For 8 crystals that contain lithium I computed the volume per atom and density of states near the Fermi level with PW91 in VASP 6.6.1. The table gives the results.

<table>
<tr><th>crystal</th><th>structure</th><th>volume per atom (Å³)</th><th>DOS within 0.2 eV of the Fermi level (states/eV per atom)</th></tr>
<tr><td>CaLiPb2</td><td>F-43m</td><td>28.99</td><td>0.454</td></tr>
<tr><td>CaLiSn2</td><td>F-43m</td><td>26.59</td><td>0.472</td></tr>
<tr><td>Li2Au</td><td>R3m</td><td>17.51</td><td>0.351</td></tr>
<tr><td>Li3Ag</td><td>Fm-3m</td><td>16.89</td><td>0.374</td></tr>
<tr><td>Li2Zn</td><td>R3m</td><td>16.76</td><td>0.402</td></tr>
<tr><td>LiGa2Pt</td><td>Heusler</td><td>14.83</td><td>0.231</td></tr>
<tr><td>LiPt3B</td><td>P6/mmm</td><td>14.69</td><td>0.312</td></tr>
<tr><td>Li2F</td><td>CdI2 type</td><td>12.21</td><td>0.136</td></tr>
</table>

The largest volume per atom I found is that of CaLiPb2 (28.99 Å³). The smallest volume per atom is that of Li2F (12.21 Å³). In general, where the volume per atom is larger, the density of states near the Fermi level tends to be higher too. One exception is Li2Au: its volume per atom is larger than that of Li2Zn (17.51 Å³ against 16.76 Å³), yet its density of states near the Fermi level is lower (0.351 states/eV per atom against 0.402 states/eV per atom).